Crystals of space group C2, calculated minimum direct gap and formation energy

The minimum direct gap and formation energy of 7 crystals of space group C2 were calculated with PBE, using Quantum ESPRESSO 7.5, and are given in the table.

| crystal | minimum direct gap (eV) | formation energy (eV/atom) |
|---|---|---|
| Sc4Se2SO3 | 1.211 | -2.38 |
| Ge3Se2O4 | 1.178 | -1.03 |
| K6TaNbO16 | 3.054 | -1.42 |
| Sn3Se2O4 | 0.899 | -0.90 |
| Ag6TeSI2 | 0.511 | -0.12 |
| Si3Se2O4 | 2.651 | -1.85 |
| MgZn2O3 | 1.485 | -1.81 |

A higher formation energy generally goes with a smaller minimum direct gap here, though not in every case. K6TaNbO16 and Sc4Se2SO3 go against this: K6TaNbO16 has the higher formation energy (-1.42 eV/atom against -2.38 eV/atom) but the larger minimum direct gap (3.054 eV against 1.211 eV).

Formation energy is highest for Ag6TeSI2 (-0.12 eV/atom) and lowest for Sc4Se2SO3 (-2.38 eV/atom). Replacing one element by the next of its group, going down, raises formation energy each time: Si3Se2O4 -1.85 eV/atom, Ge3Se2O4 -1.03 eV/atom, Sn3Se2O4 -0.90 eV/atom. Some of these crystals exist only on paper, and calculations of this kind do not show which ones can be made.